Listed below are the mean nearest-neighbour distance, density and formation energy of 10 crystals that contain molybdenum, as calculated with PET-OMat-S using UPET 0.3.1. Unlike the other columns, the mean atomic mass is not obtained from the calculations but from the formula of each crystal.

| crystal | mean nearest-neighbour distance (Å) | mean atomic mass (u) | density (g/cm³) | formation energy (eV/atom) |
|---|---|---|---|---|
| HfMoC2 (R-3m) | 2.23 | 74.62 | 10.9 | −0.5181 |
| TiMo3 (Cmmm) | 2.71 | 83.93 | 8.8 | −0.0638 |
| ZrHfTi2Mo8 (P3m1) | 2.76 | 94.42 | 8.9 | −0.0505 |
| Mo3Si (Fm-3m) | 2.68 | 78.98 | 8.8 | −0.0487 |
| TiMo (Cmmm) | 2.66 | 71.91 | 7.5 | −0.0763 |
| ZrWMoC2 (R3m) | 2.17 | 79.01 | 10.2 | −0.2371 |
| Co3Ni3Mo2 (Pmmm) | 2.51 | 68.10 | 9.7 | 0.0227 |
| V2MoN3 (Immm) | 2.07 | 39.98 | 7.2 | −0.7510 |
| TaNbMo3 (R3m) | 2.75 | 112.34 | 11.2 | −0.1282 |
| Mo6SnS8 (R-3) | 2.44 | 63.39 | 5.6 | −0.6741 |

In general, a higher mean atomic mass is accompanied by a larger mean nearest-neighbour distance. Counter to this tendency, the mean nearest-neighbour distance of ZrWMoC2 (2.17 Å) is smaller than that of TiMo (2.66 Å), even though the mean atomic mass of ZrWMoC2 is higher (79.01 u vs 71.91 u).